## Gap between filled and empty levels and maximum atomic spin moment of point defects in crystals that contain oxygen

This file covers 11 point defects in crystals that contain oxygen. Their gap between filled and empty levels and maximum atomic spin moment are results of calculations with MS-B86bl in VASP, not measured values. The crystal structures were relaxed beforehand with r2SCAN.

| crystal | crystal structure | defect | gap between filled and empty levels (eV) | max. spin moment of an atom (μB) |
|---|---|---|---|---|
| Si2N2O | Cmc2_1 | Rh-doped, cell of 30 atoms | 0.97 | 0.535 |
| LiNbO3 | R3c | 25% Si | 0.13 | 1.004 |
| SrWO4 | I4_1/a | Lu-doped, cell of 24 atoms | 0.00 | 0.539 |
| Sr3GeO5 | P-43m | Al-doped, cell of 36 atoms | 0.00 | 0.187 |
| Mg2GeO4 | spinel | B-doped, cell of 56 atoms | 0.00 | 0.183 |
| GeNi2O4 | spinel | Cl-doped, cell of 56 atoms | 0.00 | 1.653 |
| Sr4SnO6 | R-3c | Sb-doped, cell of 44 atoms | 0.05 | 0.225 |
| ScVO4 | I4_1/a | Pb-doped, cell of 24 atoms | 0.00 | 0.198 |
| TaInO4 | P2/c | Ir-doped, cell of 24 atoms | 0.06 | 1.079 |
| Ca2SnO4 | Pbam | Au-doped, cell of 28 atoms | 0.48 | 0.321 |
| SiO2 | I-42d | Sb-doped, cell of 48 atoms | 0.72 | 0.220 |

The values of the maximum atomic spin moment and of the gap between filled and empty levels appear unrelated across these crystals. Rh-doped Si2N2O and Lu-doped SrWO4 have nearly the same maximum atomic spin moment (0.535 μB and 0.539 μB) but clearly different values of the gap between filled and empty levels (0.97 eV and 0.00 eV). Within the table, the maximum atomic spin moment is largest for Cl-doped GeNi2O4, at 1.653 μB, and smallest for B-doped Mg2GeO4, at 0.183 μB.